# Table of volume per atom, density and density of states near the Fermi level for elemental crystals

This report covers 10 elemental crystals. Their volume per atom, density and density of states near the Fermi level were obtained from revPBE calculations carried out with SIESTA.

| crystal | volume per atom (Å³) | density (g/cm³) | DOS within 0.2 eV of the Fermi level (states/eV per atom) |
|---|---|---|---|
| Rh (hcp) | 14.3 | 11.9 | 1.82 |
| Rh (fcc) | 14.3 | 12.0 | 1.42 |
| Mo (hcp) | 16.3 | 9.8 | 1.34 |
| Ba (fcc) | 56.2 | 4.1 | 1.23 |
| Ca (fcc) | 41.9 | 1.6 | 1.17 |
| Li (hcp) | 20.7 | 0.6 | 0.49 |
| Sn (Ia-3) | 34.6 | 5.7 | 0.29 |
| Au (bcc) | 18.6 | 17.6 | 0.29 |
| Ag (fcc) | 18.6 | 9.6 | 0.28 |
| Ge (Ia-3) | 23.3 | 5.2 | 0.19 |

If you compare two crystals from the table, the one with the higher density usually has the smaller volume per atom. The tendency does not hold for Ba and Li. The density of Ba is higher, 4.1 g/cm³ compared with 0.6 g/cm³, but its volume per atom, 56.2 Å³, is larger than that of Li, 20.7 Å³. Density is the mean atomic mass divided by the volume per atom. For Ba the mean mass is 137 u, against 7 u for Li, and this outweighs the larger volume per atom of Ba, so Ba is the denser one. Au and Rh (hcp) do not follow the tendency either. With 17.6 g/cm³ for Au and 11.9 g/cm³ for Rh (hcp), the density is higher for Au, while the volume per atom is larger for Au, at 18.6 Å³ against 14.3 Å³. The higher density of Au comes from the mass of its atoms. Their average is 197 u, against 103 u for Rh (hcp), and that more than offsets the extra volume per atom.